## Crystals of space group Pm: density and mean nearest-neighbour distance

For 7 crystals of space group Pm I have put together the density and mean nearest-neighbour distance below. None of these numbers are measured. They come from PET-MAD-S 1.6+D3(BJ) calculations run in UPET. I should add that the mean atomic mass was not calculated in the runs. You get it from the formula alone.

| crystal | mean atomic mass (u) | density (g/cm³) | mean nearest-neighbour distance (Å) |
|---|---|---|---|
| GaIn3As3P | 84 | 5.4 | 2.5103 |
| ZrHf3Se2S6 | 81 | 5.8 | 2.5626 |
| Hf4TeSe6S | 112 | 7.3 | 2.6467 |
| In2Sb2SeS | 97 | 5.2 | 2.6371 |
| Sb4Te2Se3S | 101 | 5.9 | 2.7886 |
| WMoSe2S2 | 84 | 7.3 | 2.4432 |
| Al2GaIn2As5 | 73 | 4.9 | 2.4823 |

There is a tendency for a larger mean nearest-neighbour distance to go with a higher mean atomic mass. It is a tendency, not a strict rule. Compare ZrHf3Se2S6 with WMoSe2S2: the mean nearest-neighbour distance is 2.5626 Å for ZrHf3Se2S6 and 2.4432 Å for WMoSe2S2, so ZrHf3Se2S6 has the larger mean nearest-neighbour distance. Even so, its mean atomic mass of 81 u is lower than the 84 u of WMoSe2S2. Of the crystals in the table, Sb4Te2Se3S has the largest mean nearest-neighbour distance (2.7886 Å) and WMoSe2S2 the smallest mean nearest-neighbour distance (2.4432 Å).